This table covers 10 point defects in crystals that contain sulfur. Their change in volume per atom, distance to the site's neighbours and maximum gap near the Fermi level were calculated with LDA using SIESTA 5.4.2.

```
crystal,crystal structure,defect,change in volume (%),mean distance to neighbours (Å),max. gap near the Fermi level (eV)
W2SeS3,Pmm2,12.5% Sb,4.381,2.554,0.36
ReSeS,P-1,25% Cl,1.164,2.559,0.78
CdS,wurtzite,"Br-doped, +0.75% biaxial strain in the (0001) plane, cell of 36 atoms",1.036,2.831,1.05
Cd2SeS,P3m1,"In-doped, −2.4% biaxial strain in the (0001) plane, cell of 36 atoms",0.892,2.618,0.70
ZrHf3S8,C2/m,6.25% Br,0.792,2.725,0.48
CdZnS2,Cmc2_1,"25% Sb, −2% biaxial strain in the (10-10) plane",0.437,2.756,0.35
In2S3,R-3c,12.5% Cd,-0.055,2.646,0.52
ZnS,P6_3mc,"25% Al, +0.5% biaxial strain in the (0001) plane",-0.138,2.282,2.27
CdHgS2,R3m,"Al-doped, cell of 28 atoms",-0.465,2.296,0.31
BiSBr,Pnma,25% Pb,-1.173,2.884,1.34
```

- Of the crystals listed, BiSBr with 25% Pb has the largest distance to the site's neighbours, 2.884 Å, and ZnS with 25% Al the smallest, 2.282 Å.
- No clear relation between distance to the site's neighbours and maximum gap near the Fermi level appears in this table.
- ZnS with 25% Al and Al-doped CdHgS2 have nearly the same distance to the site's neighbours, 2.282 Å and 2.296 Å, but clearly different maximum gaps near the Fermi level, 2.27 eV and 0.31 eV.